**Table of density and mean nearest-neighbour distance: crystals of space group P6_422**

Below are density and mean nearest-neighbour distance for 6 crystals of space group P6_422. The values come from LDA calculations run in SIESTA. The formula alone gives the mean atomic mass. It is not an output of the calculations.

| crystal | mean atomic mass (u) | density (g/cm³) | mean nearest-neighbour distance (Å) |
|---|---|---|---|
| MoPb2 | 170 | 13.22 | 2.9509 |
| HgTe | 164 | 8.98 | 2.8371 |
| CdTe | 120 | 6.68 | 2.8220 |
| ZnTe | 96 | 6.42 | 2.6586 |
| NbSi2 | 50 | 5.83 | 2.5607 |
| CrSi2 | 36 | 5.25 | 2.4383 |

The order by mean nearest-neighbour distance and the order by density agree without exception. Down the group the mean nearest-neighbour distance climbs without a break: ZnTe 2.6586 Å, CdTe 2.8220 Å, HgTe 2.8371 Å. 2.9509 Å for MoPb2 is the largest mean nearest-neighbour distance listed. The smallest is 2.4383 Å, for CrSi2. Volumes from LDA tend to be slightly too small, which makes densities slightly too high.